**Table of formation energy, density of states near the Fermi level and volume per atom for crystals of space group R3m that contain carbon**

Listed here are 14 crystals of space group R3m that contain carbon with their formation energy, density of states near the Fermi level and volume per atom. The values were calculated with PBE, using CP2K 2026.2.

```
crystal      formation energy (eV/atom)  DOS within 0.2 eV of the Fermi level (states/eV per atom)  volume per atom (Å³)
GeSnPbC                           0.761                                                       0.44                  23.4
Si3Sn2Pb2C3                       0.416                                                       0.22                  19.2
SnGeSiC                           0.392                                                       0.03                  19.3
Ta2Si3Ge3C2                       0.333                                                       0.50                  16.1
TaGaGeC                           0.240                                                       0.39                  17.4
Al4SiC2                           0.213                                                       0.42                  14.0
TiTaC2                           -0.245                                                       0.35                  13.6
ZrTaC2                           -0.265                                                       0.38                  15.1
HfTaC2                           -0.345                                                       0.33                  14.8
TiWGeC                           -0.363                                                       0.62                  13.7
TaNb3WC5                         -0.484                                                       0.37                  11.0
Nb4C3                            -0.548                                                       0.45                  12.7
HfVCN                            -1.121                                                       0.46                  10.4
TiTaCN                           -1.190                                                       0.34                  10.4
```

Crystals with a larger volume per atom tend to have a higher formation energy as well, although the relation is not strict. One exception is ZrTaC2: its volume per atom of 15.1 Å³ is larger than the 14.0 Å³ of Al4SiC2, but its formation energy, -0.265 eV/atom, is lower than that of Al4SiC2, 0.213 eV/atom. Moving one element down its group, as in TiTaC2 13.6 Å³, ZrTaC2 15.1 Å³, HfTaC2 14.8 Å³, does not change the volume per atom in one direction throughout. A mean volume per atom of 20.6 Å³ is found for the 3 crystals that contain tin, and one of 13.6 Å³ for the remainder.